# Lattice parameter a and elastic constant C12 computed for a set of crystals with the fcc structure

This table collects calculated lattice parameter a and elastic constant C12 for 7 crystals with the fcc structure, obtained with CHGNet 0.3.0 in the chgnet package.

| crystal | a (Å) | C12 (GPa) |
|---|---|---|
| Rh | 3.85 | 204 |
| Y | 5.09 | 38 |
| Cu | 3.62 | 162 |
| Hf | 4.47 | 110 |
| Ag | 4.16 | 67 |
| In | 4.81 | 34 |
| La | 5.32 | 21 |

Among these crystals, the lattice parameter a is largest for La (5.32 Å) and smallest for Cu (3.62 Å). Most crystals with a higher elastic constant C12 show a smaller lattice parameter a. Rh has a higher elastic constant C12 than Cu, 204 GPa against 162 GPa. Its lattice parameter a is nevertheless larger, 3.85 Å against 3.62 Å.